We list below the maximum gap near the Fermi level and maximum shift of a host atom of 15 nitrogen vacancies in crystals that contain nitrogen. None of these numbers is measured: all come from r2SCAN calculations run in the unnamed plane-wave code.

| crystal | crystal structure | defect | max. gap near the Fermi level (eV) | max. shift of a host atom (Å) |
|---|---|---|---|---|
| YSc3AlN5 | Cm | N vacancy (next to 4 Sc and 2 Y), cell of 49 atoms | 0.861 | 0.099 |
| ScAlIn3N5 | R3m | N vacancy (site 1 of 5), cell of 29 atoms | 0.807 | 0.044 |
| Sc3Al2GaN6 | R3 | N vacancy (site 2 of 4), cell of 23 atoms | 1.123 | 0.086 |
| Sc2GaInN4 | R-3m | N vacancy (next to 3 Ga and 3 Sc), cell of 31 atoms | 1.202 | 0.041 |
| Ta3NbN4O4 | Cm | N vacancy (next to 2 Ta), cell of 35 atoms | 1.435 | 0.300 |
| Sc3GaN4 | P4/mmm | N vacancy (next to 4 Ga and 2 Sc), cell of 31 atoms | 0.363 | 0.535 |
| Sc3InN4 | I4/mmm | N vacancy (next to 1 In and 5 Sc), cell of 39 atoms | 0.804 | 0.317 |
| AlIn3N4 | P3m1 | N vacancy (site 3 of 4), cell of 31 atoms | 1.156 | 0.103 |
| Y3Al2GaIn2N8 | Cm | N vacancy (next to 2 Al, 1 Ga and 3 Y), cell of 31 atoms | 0.800 | 0.269 |
| AlBN2 | Pmc2_1 | N vacancy (next to 2 Al and 2 B), cell of 63 atoms | 1.794 | 0.271 |
| InN | wurtzite | N vacancy, cell of 35 atoms | 1.118 | 0.051 |
| AlGaIn2N4 | I-4 | N vacancy, cell of 31 atoms | 1.724 | 0.226 |
| YSc2InN4 | R3m | N vacancy (next to 3 In and 3 Y), cell of 31 atoms | 0.621 | 0.057 |
| AlIn2N3 | P3m1 | N vacancy (site 2 of 6), cell of 47 atoms | 0.750 | 0.296 |
| Sc5GaN6 | P-3m1 | N vacancy (site 3 of 3), cell of 47 atoms | 0.331 | 0.062 |

The maximum shift of a host atom ranges from 0.041 Å for the N vacancy in Sc2GaInN4 up to 0.535 Å for the N vacancy in Sc3GaN4. In this table, the maximum shift of a host atom and the maximum gap near the Fermi level show no clear relation to each other. With maximum shifts of a host atom of 0.269 Å and 0.271 Å, the N vacancy in Y3Al2GaIn2N8 and the N vacancy in AlBN2 are almost alike in this respect, yet the maximum gap near the Fermi level is 0.800 eV for the one and 1.794 eV for the other.